For 11 films with (111) faces, the work function and density of states near the Fermi level were calculated with r2SCAN in VASP 6.6.1 and are given in the table. Relaxation of the crystal structures had been carried out with PBEsol in advance.

| crystal | crystal structure | film | work function (eV) | DOS within 0.2 eV of the Fermi level (states/eV per atom) |
|---|---|---|---|---|
| Ta3Cu(111) | Cu3Au type | 7.0 Å | 4.673 | 0.954 |
| Ni3Pt2Si4(111) | – | 9 Å, Pt at the surface | 5.115 | 0.404 |
| In2Au(111) | antifluorite | 7.5 Å | 4.020 | 0.422 |
| Ta(111) | bcc | 13.3 Å | 3.739 | 1.248 |
| Co3Pt(111) | Cu3Au type | 4.2 Å | 5.037 | 0.866 |
| Au(111) | fcc | 9.4 Å | 5.160 | 0.284 |
| NiCu3(111) | Cu3Au type | 8.2 Å | 4.864 | 0.459 |
| MnPt3(111) | – | 9 Å, Mn at the surface | 5.151 | 0.833 |
| W(111) | Pm-3n | 5.5 Å | 4.367 | 0.998 |
| IrSn2(111) | fluorite | 14.7 Å | 4.463 | 0.549 |
| Nb(111) | bcc | 3.8 Å | 3.788 | 1.097 |

A tendency is seen for the density of states near the Fermi level to be lower in crystals whose work function is larger. An exception is Co3Pt(111): its work function is larger than that of In2Au(111) (5.037 eV against 4.020 eV), yet its density of states near the Fermi level is higher (0.866 states/eV per atom against 0.422 states/eV per atom). Au(111) and MnPt3(111) have nearly the same work function (5.160 eV and 5.151 eV), but their density of states near the Fermi level differs clearly (0.284 states/eV per atom and 0.833 states/eV per atom). The highest density of states near the Fermi level in the table is found for Ta(111) (1.248 states/eV per atom), the lowest for Au(111) (0.284 states/eV per atom).